Crystals of space group P3m1, calculated mean nearest-neighbour distance and maximum zone-centre phonon frequency without LO shift

The mean nearest-neighbour distance and maximum zone-centre phonon frequency without LO shift of 15 crystals of space group P3m1 were calculated with PBEsol in the unnamed code and are listed below.

```
crystal       mean nearest-neighbour distance (Å)  max. phonon at Γ, no LO shift (cm⁻¹)
Sn6Te2Se3S                                  2.990                                194.65
Cd5HgTe6                                    2.811                                159.39
InAgAu2Sb                                   2.793                                129.93
AlIn3Sb4                                    2.761                                300.58
Mg4Hg2Te3Se3                                2.652                                304.65
CuAgRu                                      2.614                                234.66
SiSn                                        2.593                                345.20
AlIn3As4                                    2.563                                344.46
CdHgS2                                      2.530                                290.42
AlIn3P4                                     2.473                                423.21
Ga8As7P                                     2.429                                358.90
LiCuBrF                                     2.065                                514.88
Al5InPN5                                    1.932                                809.92
MgSiN2                                      1.783                               1039.44
Al4GaP7N12                                  1.779                               1021.39
```

Of all entries, MgSiN2 has the highest maximum zone-centre phonon frequency without LO shift and InAgAu2Sb the lowest: 1039.44 cm⁻¹ and 129.93 cm⁻¹. The maximum zone-centre phonon frequency without LO shift tends to be lower where the mean nearest-neighbour distance is larger. Counterexample: Sn6Te2Se3S and InAgAu2Sb. Mean nearest-neighbour distance: 2.990 Å and 2.793 Å. Maximum zone-centre phonon frequency without LO shift: 194.65 cm⁻¹ and 129.93 cm⁻¹. So Sn6Te2Se3S has the larger mean nearest-neighbour distance and yet the higher maximum zone-centre phonon frequency without LO shift.